Computed volume per atom, formation energy and density of crystals of space group Pnma

This memo covers 10 crystals of space group Pnma. For each one the table gives volume per atom, formation energy and density, as calculated with PBEsol in VASP 6.6.1.

| crystal | volume per atom (Å³) | formation energy (eV/atom) | density (g/cm³) |
|---|---|---|---|
| Co2P | 10.22 | -0.6349 | 8.06 |
| CaTiO3 | 11.05 | -3.2834 | 4.08 |
| IrSi | 14.04 | -0.7345 | 13.03 |
| SrF2 | 14.53 | -3.9269 | 4.78 |
| ZrTaSi | 17.57 | -0.7802 | 9.46 |
| PdSn | 18.96 | -0.5738 | 9.86 |
| ThGa | 24.71 | -0.5439 | 10.14 |
| Bi2SeS2 | 25.27 | -0.3830 | 7.37 |
| LaAsTe | 27.47 | -1.3160 | 6.88 |
| RbPbI3 | 41.95 | -1.1700 | 5.33 |

Sorting by formation energy mostly sorts by density as well: crystals with a higher formation energy generally show a higher density. Bi2SeS2 and IrSi are a case where it does not hold. Bi2SeS2 has -0.3830 eV/atom for formation energy and IrSi has -0.7345 eV/atom, yet the density of Bi2SeS2 is lower, at 7.37 g/cm³ against 13.03 g/cm³. IrSi comes out on top for density with 13.03 g/cm³, while CaTiO3 sits at the bottom with 4.08 g/cm³.